For 10 crystals that contain lead, the band gaps were calculated with PBEsol using GPAW, and the results are given below. These calculations start from structures relaxed with another method, PBE. The mean atomic mass is not a calculated result but follows from the formula.

```
crystal    structure  band gap (eV)  mean atomic mass (u)
PbF2            Pnma           4.21                    82
TaFePb2O6       Pmm2           0.00                    75
ZrTiPb2O6       Amm2           2.18                    65
CdNi2Pb        P-6m2           0.00                   109
MgPb3          P-6m2           0.00                   161
ZnPb2SeS2       P3m1           0.68                   104
SiPbB2O6         R-3           4.29                    35
PbSnS2          R-3m           0.00                    98
ZnPbTe2       P6_3mc           0.54                   132
TiSnPb2O6     P4/mmm           1.82                    68
```

Where the mean atomic mass is higher, the band gap is usually smaller. Compare ZnPb2SeS2 and TaFePb2O6: the mean atomic mass is 104 u for ZnPb2SeS2 and 75 u for TaFePb2O6, yet the band gap of ZnPb2SeS2, 0.68 eV, is larger than that of TaFePb2O6, 0.00 eV.

PBEsol usually underestimates band gaps compared with measurement.